### Computed effective hole mass and minimum direct gap of crystals that contain nitrogen

Calculations with LDA in GPAW supplied the effective hole mass and minimum direct gap of the 10 crystals that contain nitrogen shown in the table.

| crystal | structure | hole mass (mₑ) | minimum direct gap (eV) |
|---|---|---|---|
| Si2N2O | Cmc2_1 | 2.5 | 5.0 |
| Ge4SN4O | Cm | 2.1 | 2.8 |
| GaAl3N4 | P-43m | 1.0 | 3.4 |
| GaBN2 | P3m1 | 0.7 | 3.2 |
| ScAlGaN3 | P3m1 | 0.7 | 2.0 |
| ZnSiN2 | R3m | 0.7 | 1.0 |
| ZnGeN2 | R-3m | 0.6 | 1.0 |
| ScInN2 | P4/mmm | 0.5 | 1.0 |
| YScAlN3 | Imm2 | 0.4 | 0.9 |
| GaN | wurtzite | 0.4 | 2.0 |

The minimum direct gap ranges from 0.9 eV for YScAlN3 to 5.0 eV for Si2N2O. On the whole, the effective hole mass increases with the minimum direct gap, though the trend admits exceptions. One departure from the trend concerns GaN and ZnSiN2. The minimum direct gap is 2.0 eV for GaN and 1.0 eV for ZnSiN2, while the effective hole mass is 0.4 mₑ and 0.7 mₑ respectively, so the effective hole mass of GaN is smaller. The 3 crystals that contain scandium have a mean minimum direct gap of 1.3 eV. For the others, the mean is 2.6 eV.